### Crystals of three elements: calculated formation energy, Fermi velocity and density

The table below lists the formation energy, Fermi velocity and density of 15 crystals of three elements, calculated with WC in GPAW.

```
crystal	structure	formation energy (eV/atom)	mean Fermi velocity (×10⁵ m/s)	density (g/cm³)
LiIn2Rh	Heusler	-0.45	8.96	8.4
In2SbP	P4/mmm	0.07	7.58	6.6
MgAuSn	half-Heusler	-0.50	10.06	8.5
NiCu2Sn	F-43m	-0.07	8.72	9.4
ScAlAs2	P4/mmm	-0.75	5.90	4.8
LiInS	P4/mmm	-0.58	6.69	4.0
TiTaW2	Pmmm	-0.02	4.49	15.3
Cd2BiCl	R3m	-0.17	4.38	5.8
GaAlAs2	P4/mmm	-0.15	6.77	5.5
Al2SbP	P4/mmm	-0.03	6.11	4.3
HfTiN2	P4/mmm	-1.85	7.57	10.0
LiGa2Rh	Heusler	-0.57	8.12	7.6
NiCu2Ag	F-43m	0.16	6.00	9.7
HfSiN2	P4/mmm	-0.67	7.45	8.9
NbCo2Ru	P4/mmm	-0.19	3.29	10.3
```

No clear relation between Fermi velocity and formation energy shows up in this table. Of all entries, MgAuSn has the highest Fermi velocity at 10.06 ×10⁵ m/s, while NbCo2Ru has the lowest at 3.29 ×10⁵ m/s.